### Table of crystals that contain antimony with their minimum direct gap, volume per atom and density

For 9 crystals that contain antimony, the table gives minimum direct gap, volume per atom and density. Everything in it was computed with PW91 in SIESTA 5.4.2.

```json
[
  {"crystal": "Ba2LaSbO6 (C2/m)", "minimum direct gap (eV)": 3.21, "volume per atom (Å³)": 16.751, "density (g/cm³)": 6.258},
  {"crystal": "CaMg2Sb2 (P-3m1)", "minimum direct gap (eV)": 1.37, "volume per atom (Å³)": 29.054, "density (g/cm³)": 3.797},
  {"crystal": "SbO2 (C2/c)", "minimum direct gap (eV)": 1.92, "volume per atom (Å³)": 13.480, "density (g/cm³)": 6.313},
  {"crystal": "CuSbSe2 (Pnma)", "minimum direct gap (eV)": 0.65, "volume per atom (Å³)": 24.608, "density (g/cm³)": 5.790},
  {"crystal": "Ga4SbAsP2 (I-4)", "minimum direct gap (eV)": 0.49, "volume per atom (Å³)": 23.945, "density (g/cm³)": 4.659},
  {"crystal": "Mg3Sb2 (Pn-3m)", "minimum direct gap (eV)": 0.27, "volume per atom (Å³)": 30.134, "density (g/cm³)": 3.487},
  {"crystal": "AlSb (wurtzite)", "minimum direct gap (eV)": 1.02, "volume per atom (Å³)": 30.538, "density (g/cm³)": 4.044},
  {"crystal": "KMgSb (P4/nmm)", "minimum direct gap (eV)": 1.29, "volume per atom (Å³)": 32.631, "density (g/cm³)": 3.141},
  {"crystal": "Sr3LiSbO6 (R-3c)", "minimum direct gap (eV)": 3.18, "volume per atom (Å³)": 14.565, "density (g/cm³)": 5.053}
]
```

The largest volume per atom here belongs to KMgSb, at 32.631 Å³. The smallest volume per atom belongs to SbO2, at 13.480 Å³. As a rule, a higher density goes along with a smaller volume per atom in this table, though it doesn't hold for every pair. One exception is Ba2LaSbO6 compared with Sr3LiSbO6: the density of Ba2LaSbO6 is higher (6.258 g/cm³ against 5.053 g/cm³), but its volume per atom is larger, at 16.751 Å³ against 14.565 Å³. Even though its atoms take up more room, Ba2LaSbO6 comes out denser than Sr3LiSbO6. The reason is the mean atomic mass, 63 u for Ba2LaSbO6 versus 44 u for Sr3LiSbO6. Since density is that mass divided by the volume per atom, the heavier atoms more than make up for the extra volume. Taking the 3 crystals that contain oxygen as one group, their mean volume per atom is 14.932 Å³, while the other crystals average 28.485 Å³. With PW91, volumes are usually a bit larger than measured ones, and densities correspondingly a bit low.